**Density of states near the Fermi level and net spin moment per atom calculated for crystals of four elements**

The following table gives density of states near the Fermi level and net spin moment per atom for 9 crystals of four elements. The values were obtained with PBEsol, as implemented in GPAW. Before these calculations, all structures had been relaxed with LDA. The mean atomic mass is derived from the composition and does not depend on the calculations.

```
crystal,structure,DOS within 0.2 eV of the Fermi level (states/eV per atom),net moment per atom (μB),mean atomic mass (u)
TiFeCoRe,P4mm,1.2,0.569,87
Fe2Pd4SiGe,P4/mmm,1.0,0.727,80
CsTiSeS,Pmm2,0.7,0.233,73
VCu2BrN2,P-6m2,0.7,0.099,48
KTiSeS,Pmm2,0.7,0.237,49
ZnCu2SnO4,P-3m1,0.6,0.002,47
AlFeBi2O6,I4/m,0.5,0.101,60
AlRuBi2O6,I4/m,0.5,0.104,64
Cs2TlNiF6,Fm-3m,0.2,0.101,64
```

The mean atomic mass and the net spin moment per atom tend to rise together: a higher mean atomic mass usually comes with a larger net spin moment per atom. Cs2TlNiF6 and KTiSeS run against this tendency. The mean atomic mass is 64 u for Cs2TlNiF6 and 49 u for KTiSeS, but the net spin moment per atom of Cs2TlNiF6, 0.101 μB, is smaller than that of KTiSeS, 0.237 μB. Of the crystals listed, Fe2Pd4SiGe has the largest net spin moment per atom (0.727 μB) and ZnCu2SnO4 the smallest (0.002 μB).